## The densities of states near the Fermi level of crystals of space group Cmmm

Using PBE in GPAW 26.7.0, we calculated the densities of states near the Fermi level of 21 crystals of space group Cmmm, and the results are collected in the table below. The structures used here come from an earlier relaxation with PBEsol, a different method from the one used for the values. The mean atomic mass in the table is not a calculated result, but follows directly from each formula.

```
crystal,DOS within 0.2 eV of the Fermi level (states/eV per atom),mean atomic mass (u)
Al4NiAgIr2,0.32,82
TaMnGa2,0.55,94
W2Te3O3,0.44,100
Al4NiIr2Ru,0.30,82
Ga3Ni5,0.47,63
Al4Ni3Pt,0.40,60
HfWS4,0.67,82
TaBiSe4,0.21,118
NbRuO4,0.67,43
Ni5Si3,0.44,47
Ni3PtGe4,0.49,83
TiNbGe2,0.53,72
TiNbO4,0.56,34
YNiPb3,0.43,154
NbW,0.62,138
WGeO4,0.28,53
TaWO4,0.44,71
TiVO4,0.47,27
WMoSi4,0.08,65
HfWO4,0.70,71
FeWMoB2,0.50,71
```

Of all the crystals here, HfWO4 has the highest density of states near the Fermi level, at 0.70 states/eV per atom, and WMoSi4 the lowest density of states near the Fermi level, at 0.08 states/eV per atom. There is no obvious pattern linking the density of states near the Fermi level to the mean atomic mass in this set.